Table of change in volume per atom, distance to the site's neighbours and maximum gap near the Fermi level for tellurium-doped crystals

The table lists the change in volume per atom, distance to the site's neighbours and maximum gap near the Fermi level of 10 tellurium-doped crystals. All values were calculated with GFN1-xTB in tblite.

| crystal | crystal structure | defect | change in volume (%) | mean distance to neighbours (Å) | max. gap near the Fermi level (eV) |
|---|---|---|---|---|---|
| ZrSeS | Imma | Te-doped, cell of 24 atoms | 0.37 | 2.91 | 0.2 |
| BP | wurtzite | Te-doped, cell of 36 atoms | 2.65 | 2.21 | 2.5 |
| WSeS | R3m | Te-doped, cell of 36 atoms | 1.38 | 2.71 | 1.3 |
| CuCl | zinc blende | Te-doped, cell of 32 atoms | 1.62 | 2.50 | 1.7 |
| WSe2 | P6_3/mmc | Te-doped, cell of 24 atoms | 0.16 | 2.71 | 1.1 |
| W2Mo2SeS7 | P3m1 | Te-doped, cell of 48 atoms | 0.85 | 2.71 | 1.1 |
| W3MoSe8 | Pmm2 | Te-doped, cell of 24 atoms | 0.11 | 2.71 | 1.0 |
| GaB4P5 | Cm | Te-doped, cell of 30 atoms | 2.52 | 2.30 | 0.7 |
| B3AsP2 | Imm2 | Te-doped, cell of 30 atoms | 1.73 | 2.21 | 1.9 |
| WMoSe4 | P-6m2 | Te-doped, cell of 24 atoms | -0.12 | 2.73 | 1.0 |

In most pairs of crystals, the one with the larger distance to the site's neighbours has the smaller maximum gap near the Fermi level. Te-doped WSeS and Te-doped GaB4P5 go against this tendency. Te-doped WSeS has the larger distance to the site's neighbours, 2.71 Å against 2.30 Å. Yet its maximum gap near the Fermi level is larger, 1.3 eV against 0.7 eV. Te-doped BP has the largest maximum gap near the Fermi level of the table, 2.5 eV. Te-doped ZrSeS has the smallest, 0.2 eV. The 6 crystals that contain selenium have a mean maximum gap near the Fermi level of 1.0 eV. The others have a mean of 1.7 eV.